# The outward shift of the neighbours, maximum gap near the Fermi level, maximum shift of a host atom and defect formation energy of point defects in crystals that contain phosphorus compared

In the table that follows, each of 13 point defects in crystals that contain phosphorus is listed with its outward shift of the neighbours, maximum gap near the Fermi level, maximum shift of a host atom and defect formation energy, as calculated in VASP with PBE.

| crystal | crystal structure | defect | mean outward shift of neighbours (Å) | max. gap near the Fermi level (eV) | max. shift of a host atom (Å) | defect formation energy (eV) |
|---|---|---|---|---|---|---|
| Al8AsP7 | Pmm2 | P-on-Al antisite (site 1 of 6), cell of 32 atoms | 0.025 | 0.6 | 0.057 | 2.854 |
| Zr2Co2SbP | R3m | Zr-on-Sb antisite, cell of 24 atoms | −0.060 | 0.3 | 0.067 | 3.599 |
| Al2AsP | P-4m2 | As-on-P antisite, cell of 32 atoms | 0.067 | 1.3 | 0.067 | 0.273 |
| Ga3InAsP3 | P3m1 | P-on-As antisite, cell of 32 atoms | −0.059 | 0.6 | 0.070 | −0.136 |
| Ga6AsP5 | Pmm2 | As-on-P antisite (site 2 of 3), cell of 24 atoms | 0.064 | 1.2 | 0.070 | 0.213 |
| Al4Sb2AsP | Pm | As-on-P antisite, cell of 32 atoms | 0.070 | 0.4 | 0.073 | 0.074 |
| Al4SbAsP2 | Cm | As-on-P antisite (site 2 of 2), cell of 32 atoms | 0.069 | 0.8 | 0.075 | 0.175 |
| AlGaInP3 | Imm2 | In-on-Ga antisite, cell of 30 atoms | 0.143 | 1.4 | 0.149 | 0.386 |
| AlInAsP | R3m | As-on-In antisite, cell of 28 atoms | 0.005 | 0.6 | 0.187 | 1.278 |
| Al3Ga2InP6 | P31m | P vacancy (next to 3 Al and 1 Ga), cell of 35 atoms | −0.119 | 0.9 | 0.364 | 4.132 |
| Al2Ga5As5P2 | R3m | As vacancy (site 4 of 5), cell of 41 atoms | −0.242 | 0.4 | 0.375 | 2.972 |
| KSbP2S7 | C2 | Sb-on-S antisite (site 1 of 4), cell of 33 atoms | 0.015 | 1.5 | 0.446 | 1.708 |
| LiPSe2 | Cc | Li-on-P antisite, +2.4% biaxial strain in the (100) plane, cell of 32 atoms | 0.156 | 0.2 | 0.795 | −0.233 |

If we compare the maximum shift of a host atom with the defect formation energy, no clear pattern emerges from these crystals. Among the crystals, 8 contain arsenic. Their mean maximum shift of a host atom is 0.122 Å, against 0.364 Å for the others.